Ionisation energy and band gap of films with (11-20) faces that contain sulfur

The table lists the ionisation energy and band gap of 8 films with (11-20) faces that contain sulfur, as calculated with PBE in CP2K. All structures had been relaxed beforehand, with PBEsol.

| crystal | crystal structure | film | ionisation energy (eV) | band gap (eV) |
|---|---|---|---|---|
| Zn3SeS2(11-20) | P3m1 | 5.8 Å | 5.85 | 2.260 |
| MgPbSeS(11-20) | R3m | 6.0 Å | 4.42 | 0.854 |
| ZnHgS2(11-20) | P3m1 | 5.9 Å | 5.98 | 1.871 |
| Hg2SeS(11-20) | P3m1 | 4.3 Å | 5.49 | 1.518 |
| GeSn2Te2S(11-20) | P3m1 | 4.2 Å | 4.72 | 1.026 |
| ZnHgSeS(11-20) | R3m | 6.1 Å | 5.66 | 1.348 |
| Cd4HgSe4S(11-20) | R3m | 8.6 Å | 5.57 | 1.314 |
| ZnCdHgS3(11-20) | P3m1 | 6.0 Å | 5.83 | 1.634 |

When the crystals are compared by ionisation energy, those with the higher values are mostly found to have a larger band gap too. This does not hold for every pair. ZnHgS2(11-20) has a higher ionisation energy than Zn3SeS2(11-20) (5.98 eV against 5.85 eV), but a smaller band gap (1.871 eV against 2.260 eV). A nearly equal ionisation energy (5.85 eV and 5.83 eV) does not imply a similar band gap, as is seen for Zn3SeS2(11-20) and ZnCdHgS3(11-20), with 2.260 eV and 1.634 eV.